Listed below are 8 crystals that contain carbon and their density and volume per atom, each computed in VASP with PBE.

```
crystal              density (g/cm³)  volume per atom (Å³)
NaC (Immm)                      1.61                18.075
Cs2CdFeC6N6 (Fm-3m)             3.10                19.754
GeCO4 (Cc)                      3.23                12.728
Ti5Al2C3 (R-3m)                 4.13                13.256
Zr3Ti3In2C2 (P-4m2)             6.42                17.346
PrMn2Ge2C (P4/mmm)              7.84                14.406
Zr3HfC2N2 (Imm2)                8.38                12.486
TiW2CN2 (P-6m2)                12.34                10.214
```

The densities roughly run against the volumes per atom, with the lower densities found mostly among the crystals of larger volume per atom. A counterexample is Zr3Ti3In2C2, whose volume per atom (17.346 Å³) is larger than that of GeCO4 (12.728 Å³) but whose density (6.42 g/cm³) is higher than the value for GeCO4 (3.23 g/cm³). Because the atoms of Zr3Ti3In2C2 are heavier on average (67.1 u against 24.8 u for GeCO4), Zr3Ti3In2C2 is the denser crystal, its larger volume per atom notwithstanding. The smallest volume per atom was calculated for TiW2CN2, 10.214 Å³, whereas Cs2CdFeC6N6 reaches the largest volume per atom in the set, 19.754 Å³. GeCO4 and Zr3HfC2N2 have nearly the same volume per atom (12.728 Å³ and 12.486 Å³) but clearly different densities (3.23 g/cm³ and 8.38 g/cm³).